## Crystals that contain iodine, band gap and formation energy from calculation

The table lists the band gap and formation energy of 15 crystals that contain iodine, calculated with PBEsol in Quantum ESPRESSO. Mean atomic mass is determined by the formula and was not computed.

| crystal | structure | mean atomic mass (u) | band gap (eV) | formation energy (eV/atom) |
|---|---|---|---|---|
| SnH5CI3N2 | Amm2 | 45.4 | 0.47 | -0.4616 |
| ScCu2IN2 | P-6m2 | 54.5 | 0.00 | -0.2841 |
| NaAsPI | P4mm | 63.9 | 0.70 | -0.2095 |
| Rb4ICl3 | Pm-3m | 71.9 | 4.32 | -1.8663 |
| Cd2P3I | C2/c | 74.1 | 1.05 | -0.2866 |
| Mn3Sn2IN | R3m | 77.6 | 0.00 | 0.0546 |
| Ni3Sn2IN | R3m | 79.2 | 0.00 | 0.0035 |
| Ag6ICl5 | Cmmm | 79.3 | 0.51 | -0.3957 |
| Ba2SrPbI2Cl2F4 | Pm | 80.8 | 3.81 | -2.7821 |
| Li2AgI3 | Cmc2_1 | 83.7 | 3.00 | -1.0312 |
| Rb4IBr3 | Pm-3m | 88.6 | 4.03 | -1.8005 |
| CsSnI2Cl | Pmmm | 108.2 | 1.51 | -1.2150 |
| Sn2SbI | P-6m2 | 121.5 | 0.00 | -0.2236 |
| RbPbI2Br | Pmmm | 125.3 | 2.03 | -1.1702 |
| Pt3Sn2IN | R3m | 137.7 | 0.00 | 0.0207 |

The formation energy ranges from -2.7821 eV/atom for Ba2SrPbI2Cl2F4 to 0.0546 eV/atom for Mn3Sn2IN. The data show a general trend of band gap falling with increasing formation energy. Compared with SnH5CI3N2, NaAsPI has a higher formation energy (-0.2095 eV/atom against -0.4616 eV/atom), while its band gap is larger (0.70 eV against 0.47 eV).